This table holds calculated values of the minimum optical phonon frequency and Young's modulus for 9 crystals of two elements. The calculations were done in UPET at the PET-OMat-S level.

| crystal | min. optical phonon at Γ (cm⁻¹) | Young's modulus (GPa) |
|---|---|---|
| Al5Co3 (Pm) | 79.96 | 125 |
| CoF2 (rutile) | 59.31 | 97 |
| Ni3Ru5 (Pmm2) | 95.53 | 310 |
| Si5Ge7 (Cm) | 65.58 | 123 |
| Li2Pb (cubic Laves) | 53.40 | 25 |
| Ti2W5 (C2/m) | 109.04 | 206 |
| Co6Ru (C2/m) | 135.68 | 233 |
| CoCu (Pmmn) | 131.07 | 179 |
| Fe3Ge (Cu3Au type) | 173.89 | 169 |

Crystals with a higher minimum optical phonon frequency mostly have a higher Young's modulus as well, although this is a tendency rather than a strict rule. Compare Fe3Ge with Ni3Ru5. Although the minimum optical phonon frequency of Fe3Ge (173.89 cm⁻¹) is higher than that of Ni3Ru5 (95.53 cm⁻¹), the Young's modulus of Fe3Ge (169 GPa) is lower than that of Ni3Ru5 (310 GPa). The highest Young's modulus in the table belongs to Ni3Ru5 (310 GPa). The lowest Young's modulus belongs to Li2Pb (25 GPa).